For 10 crystals that contain hydrogen, the maximum zone-centre phonon frequency without LO shift, minimum optical phonon frequency and band gap were calculated with PBE using GPAW, and the results are collected in the table below.

| crystal | structure | max. phonon at Γ, no LO shift (cm⁻¹) | min. optical phonon at Γ (cm⁻¹) | band gap (eV) |
|---|---|---|---|---|
| AlHO2 | Pmn2_1 | 2519.19 | 273 | 5.7 |
| AlTlH4 | C2/c | 1725.06 | 13 | 1.1 |
| CaMgH4 | P2_1/m | 1402.67 | 106 | 2.4 |
| LuH2Cl | P6/mmm | 1372.72 | 40 | 0.0 |
| YH2Cl | P6/mmm | 1296.25 | 23 | 0.3 |
| TiH2 | fluorite | 1289.99 | 1113 | 0.0 |
| ZrH2 | fluorite | 1210.91 | 1047 | 0.0 |
| ScH2 | fluorite | 1192.50 | 983 | 0.0 |
| MgInHC | P4/mmm | 870.72 | -105 | 0.0 |
| NaAgHI | P4mm | 851.24 | -587 | 0.2 |

The maximum zone-centre phonon frequency without LO shift and the band gap tend to increase together: crystals with a higher maximum zone-centre phonon frequency without LO shift mostly show a larger band gap. Compared with NaAgHI, LuH2Cl has the higher maximum zone-centre phonon frequency without LO shift (1372.72 cm⁻¹ against 851.24 cm⁻¹) and nevertheless the smaller band gap (0.0 eV against 0.2 eV), contrary to the tendency. It should be borne in mind that a negative frequency in the table stands for an imaginary one, and that an imaginary frequency means the structure is not stable in the form considered.